For 8 crystals of space group I-42m, the table gives the band gaps as calculated with PBEsol in FLEUR. The crystal structures had been relaxed with r2SCAN beforehand. Mean atomic masses are obtained from the formulas, independently of any calculation.

| crystal | mean atomic mass (u) | band gap (eV) |
|---|---|---|
| CdAg2GeTe4 | 113.9 | 0.000 |
| Cu2HgGeS4 | 66.1 | 0.000 |
| Zn2AlAuTe4 | 108.1 | 0.658 |
| Zn2AlAgTe4 | 97.0 | 0.984 |
| Zn2AlCuTe4 | 91.5 | 1.047 |
| HfZnCu2S4 | 62.4 | 1.204 |
| HfZnGa2N4 | 54.9 | 2.151 |
| HfAl2PbO6 | 53.6 | 2.439 |

Series with one element going down a group: Zn2AlCuTe4 1.047 eV, Zn2AlAgTe4 0.984 eV, Zn2AlAuTe4 0.658 eV. The band gap falls throughout. A larger band gap generally goes with a lower mean atomic mass. Compare Zn2AlAgTe4 with Cu2HgGeS4: the band gap is 0.984 eV and 0.000 eV, so Zn2AlAgTe4 has the larger band gap. The mean atomic mass of Zn2AlAgTe4 (97.0 u) is nevertheless higher than that of Cu2HgGeS4 (66.1 u). For the 3 crystals that contain hafnium, the band gap averages 1.931 eV, compared with 0.538 eV for all others. Calculations of this kind do not show whether all of these crystals can be made. Some of them exist only on paper.